# Elastic constant C44 and lattice parameter c of crystals of the WC type from calculation

Using SevenNet-0 in SevenNet, we calculated the elastic constant C44 and lattice parameter c of 13 crystals of the WC type, which the table below summarizes.

```
crystal  C44 (GPa)  c (Å)
MoP            103   3.19
FePd            45   4.27
CuRh            53   4.30
RuW             38   4.49
NbN            144   2.91
NbC             86   2.83
CoW             74   4.16
CuAg            23   4.42
CoCu            38   4.23
WN              52   2.91
CoRh            51   4.14
NbNi            47   4.50
NiPd            43   4.21
```

Of the crystals in the table, NbN has the highest elastic constant C44 (144 GPa) and CuAg the lowest elastic constant C44 (23 GPa). Where the lattice parameter c is larger, the elastic constant C44 is usually lower. The trend does not hold for NbNi and CoCu. Although the lattice parameter c of NbNi is larger (4.50 Å compared with 4.23 Å), its elastic constant C44 is higher, at 47 GPa against 38 GPa. A second exception is found for CuRh and NiPd. CuRh has the larger lattice parameter c of the two (4.30 Å against 4.21 Å), yet its elastic constant C44 is higher than that of NiPd (53 GPa against 43 GPa). The 3 crystals that contain niobium have a mean elastic constant C44 of 92 GPa, compared with 52 GPa for the others.